### Crystals of space group Amm2: density, maximum zone-centre phonon frequency without LO shift, bulk modulus and Young's modulus

The data set covers 10 crystals of space group Amm2. For each crystal it gives density, maximum zone-centre phonon frequency without LO shift, bulk modulus and Young's modulus, calculated with PET-OMat-S using UPET.

| crystal | density (g/cm³) | max. phonon at Γ, no LO shift (cm⁻¹) | bulk modulus (GPa) | Young's modulus (GPa) |
|---|---|---|---|---|
| Ni5AuSn2 | 10.8 | 235 | 155 | 140.1 |
| TiTaMo4 | 10.5 | 267 | 212 | 170.1 |
| NbWMoC3 | 10.4 | 623 | 330 | 505.9 |
| TaNb5As6 | 8.5 | 268 | 161 | 235.7 |
| Ti3Ga2Pd3B | 7.8 | 470 | 133 | 148.3 |
| Ti3CoPd2Ge3 | 7.7 | 277 | 150 | 165.3 |
| Ga3InSb4 | 5.3 | 200 | 42 | 60.6 |
| Mg6AuSb | 4.4 | 278 | 41 | 39.7 |
| MnCd3S4 | 4.3 | 283 | 54 | 43.7 |
| Al8As5P3 | 3.2 | 415 | 72 | 105.0 |

Where the density is higher, the bulk modulus is usually higher too. Ni5AuSn2 and NbWMoC3 run against this tendency. The density of Ni5AuSn2 is higher, at 10.8 g/cm³ against 10.4 g/cm³. Yet its bulk modulus is lower, at 155 GPa against 330 GPa.